### Mean nearest-neighbour distance, band gap and effective electron mass for a set of crystals of space group P-43m

Listed here are 10 crystals of space group P-43m together with their mean nearest-neighbour distance, band gap and effective electron mass. The calculations used LDA as implemented in Quantum ESPRESSO.

\begin{tabular}{lrrr}
\hline
crystal & mean nearest-neighbour distance (Å) & band gap (eV) & electron mass (mₑ) \\
\hline
Ba4Cl5F3 & 2.93 & 5.2 & 0.5 \\
Sr4Cl7F & 2.86 & 4.8 & 0.4 \\
Li2Zn3Te4 & 2.62 & 1.4 & 0.1 \\
Al4As3P & 2.40 & 1.2 & 0.3 \\
NaLiZn3Te4 & 2.65 & 1.0 & 0.1 \\
Zn4Te3Se & 2.50 & 1.0 & 0.1 \\
Na2Zn3Te4 & 2.73 & 1.0 & 0.1 \\
Al4Sb3As & 2.54 & 0.8 & 0.2 \\
Al4SbAs3 & 2.48 & 0.6 & 0.2 \\
In3BP4 & 2.21 & 0.5 & 0.3 \\
\hline
\end{tabular}

The largest band gap in the table belongs to Ba4Cl5F3, at 5.2 eV, and the smallest to In3BP4, at 0.5 eV. On the whole, mean nearest-neighbour distance follows band gap: where the band gap is larger, the mean nearest-neighbour distance tends to be larger. Al4As3P and Al4Sb3As go against this: Al4As3P has the larger band gap of the two (1.2 eV against 0.8 eV), yet its mean nearest-neighbour distance is smaller, 2.40 Å against 2.54 Å.